**Table of mean nearest-neighbour distance and work function for films with (11-20) faces**

The table lists the mean nearest-neighbour distance and work function of 9 films with (11-20) faces, calculated with PBE in the unnamed plane-wave code.

```
crystal            crystal structure    film  mean nearest-neighbour distance (Å)  work function (eV)
Ti3WC4(11-20)                   R-3m   6.1 Å                                 2.04               3.871
Si2GeC(11-20)                   P3m1   8.7 Å                                 2.01               4.329
Al2Tl2CoAu(11-20)               R-3m   8.4 Å                                 2.54               4.264
CaEu(11-20)                  WC type  11.7 Å                                 3.83               2.638
MoC(11-20)                   WC type   8.7 Å                                 2.13               4.252
La3ScGe3(11-20)                P-6m2   7.0 Å                                 2.86               3.440
Si3GeSnC3(11-20)                P3m1   8.4 Å                                 1.95               4.657
HfNbCN(11-20)                    R3m   8.0 Å                                 2.13               3.432
HfTaNb2C3(11-20)                 R3m   6.3 Å                                 2.12               3.620
```

Among these crystals, the mean nearest-neighbour distance is largest for CaEu(11-20), at 3.83 Å, and smallest for Si3GeSnC3(11-20), at 1.95 Å. In general, the work function is smaller where the mean nearest-neighbour distance is larger. The tendency fails for Al2Tl2CoAu(11-20) and HfTaNb2C3(11-20). Although Al2Tl2CoAu(11-20) has the larger mean nearest-neighbour distance, 2.54 Å against 2.12 Å, its work function of 4.264 eV is larger than the 3.620 eV of HfTaNb2C3(11-20).